### Crystals of space group Pmm2 that contain tin: density and lattice parameter a

Below are the density and lattice parameter a of 19 crystals of space group Pmm2 that contain tin. They were calculated, not measured. The method was GFN1-xTB, and the program was tblite. Unlike the other columns, the mean atomic mass is fixed by the formula.

| crystal | density (g/cm³) | mean atomic mass (u) | a (Å) |
|---|---|---|---|
| Ge5Sn7 | 5.655 | 99.51 | 4.37 |
| Si3Sn4Pb | 5.369 | 95.79 | 4.32 |
| Ge5Sn3 | 5.509 | 89.91 | 4.26 |
| SiGeSn2 | 5.081 | 84.53 | 4.25 |
| Ge11Sn5 | 5.436 | 87.03 | 4.24 |
| Si3GeSn4 | 4.775 | 78.97 | 4.21 |
| Si5Ge2Sn5 | 4.598 | 73.27 | 4.19 |
| SiGe2Sn | 4.747 | 73.01 | 4.17 |
| Ge7Sn | 5.171 | 78.39 | 4.15 |
| SiGeSn | 4.674 | 73.14 | 4.13 |
| Si5Sn3 | 4.046 | 62.07 | 4.11 |
| Si2GeSn | 4.166 | 61.88 | 4.10 |
| Si3Ge4Sn | 4.250 | 61.69 | 4.10 |
| Si4Ge3Sn | 3.887 | 56.12 | 4.09 |
| Si5Ge6Sn | 4.043 | 57.91 | 4.07 |
| Si7Sn | 2.852 | 39.41 | 4.01 |
| Si5Ge2SnC4 | 4.247 | 37.70 | 3.46 |
| Si3SnC4 | 4.456 | 31.38 | 3.18 |
| Si3GeSnC3 | 4.701 | 38.95 | 3.13 |

The table shows a tendency. A higher mean atomic mass usually comes with a larger lattice parameter a. Ge11Sn5 and SiGeSn2 go against this tendency. Ge11Sn5 has the higher mean atomic mass, 87.03 u against 84.53 u. Yet its lattice parameter a is smaller, 4.24 Å against 4.25 Å.